The following table lists 8 crystals that contain barium together with their density and mean nearest-neighbour distance, values that were obtained from PET-MAD-S 1.6+D3(BJ) calculations carried out in UPET. The mean atomic mass listed in the table is not a result of the calculations but follows directly from the chemical formula.

<table>
<tr><th>crystal</th><th>mean atomic mass (u)</th><th>density (g/cm³)</th><th>mean nearest-neighbour distance (Å)</th></tr>
<tr><td>BaTe (rock salt)</td><td>132</td><td>5.13</td><td>3.4995</td></tr>
<tr><td>BaI2 (P-62m)</td><td>130</td><td>5.24</td><td>3.5460</td></tr>
<tr><td>Ba3AsN (Pm-3m)</td><td>100</td><td>5.43</td><td>2.8971</td></tr>
<tr><td>BaBr2 (fluorite)</td><td>99</td><td>4.37</td><td>3.3223</td></tr>
<tr><td>Ba2H3Se6N (P-62m)</td><td>64</td><td>4.46</td><td>1.9022</td></tr>
<tr><td>Ba2SnPbF8 (P4mm)</td><td>63</td><td>6.07</td><td>2.3433</td></tr>
<tr><td>Ba2ZrTiO6 (Fm-3m)</td><td>51</td><td>6.22</td><td>2.1741</td></tr>
<tr><td>BaSrF4 (P4/nmm)</td><td>50</td><td>4.68</td><td>2.5704</td></tr>
</table>

- The mean atomic mass and the mean nearest-neighbour distance broadly move together in this set, so that crystals with a higher mean atomic mass mostly show a larger mean nearest-neighbour distance as well.
- The comparison between Ba2H3Se6N and BaSrF4 does not fit this picture. The mean atomic mass of Ba2H3Se6N is 64 u, higher than the 50 u of BaSrF4, but the mean nearest-neighbour distance of Ba2H3Se6N is smaller, at 1.9022 Å compared with 2.5704 Å.
- Of all the crystals listed, BaI2 shows the largest mean nearest-neighbour distance (3.5460 Å), while the smallest mean nearest-neighbour distance belongs to Ba2H3Se6N (1.9022 Å).